Change in volume per atom, distance to the site's neighbours and substitution energy for point defects in crystals that contain titanium

The table lists the change in volume per atom, distance to the site's neighbours and substitution energy of 13 point defects in crystals that contain titanium, calculated with PBE+D3(BJ) in VASP 6.6.1.

| crystal | crystal structure | defect | change in volume (%) | mean distance to neighbours (Å) | substitution energy (eV) |
|---|---|---|---|---|---|
| TiMoSeS3 | P3m1 | Bi-doped, cell of 24 atoms | 3.859 | 2.7408 | 4.7 |
| TiMoS4 | P-6m2 | Bi-doped, cell of 24 atoms | 3.316 | 3.0304 | 1.7 |
| HfTiTe2Se2 | P2/m | Br-doped, cell of 24 atoms | 1.452 | 2.7617 | −0.3 |
| TiSn2Se5S | Cm | Sb-doped, cell of 27 atoms | 0.392 | 2.7210 | 0.4 |
| TiSe2 | CdI2 type | Sc-doped, −3.6% biaxial strain in the (0001) plane, cell of 27 atoms | 0.369 | 2.5902 | −0.2 |
| Ti2Se3S | P3m1 | Ta-doped, cell of 24 atoms | 0.194 | 2.5745 | 0.6 |
| TiSeS | P3m1 | Cl-doped, cell of 27 atoms | 0.132 | 2.5331 | −0.9 |
| Hf2TiSe3S3 | P3m1 | Cl-doped, cell of 36 atoms | 0.065 | 2.5874 | −0.9 |
| TiSn3Se4S4 | P3m1 | Sb-doped, cell of 36 atoms | 0.028 | 2.7212 | 0.7 |
| ZrTiSe4 | P2/m | La-doped, +2.4% biaxial strain in the (100) plane, cell of 24 atoms | −0.092 | 2.8933 | 0.2 |
| TiSn3Se5S3 | P3m1 | Ga-doped, cell of 36 atoms | −2.213 | 2.5584 | 0.5 |
| TiSnSeS3 | P3m1 | P-doped, cell of 24 atoms | −2.329 | 2.4556 | 1.7 |
| TiPb2S6 | P-3m1 | Ga-doped, cell of 36 atoms | −3.554 | 2.4856 | −0.8 |

Change in volume per atom and distance to the site's neighbours mostly rise together: a larger change in volume per atom usually means a larger distance to the site's neighbours. This does not hold for Sc-doped TiSe2 and La-doped ZrTiSe4. The change in volume per atom of Sc-doped TiSe2, 0.369 %, exceeds the −0.092 % of La-doped ZrTiSe4, but the distance to the site's neighbours of Sc-doped TiSe2 is smaller: 2.5902 Å against 2.8933 Å. The defects are neutral, and their energies are for atoms exchanged with the pure elements.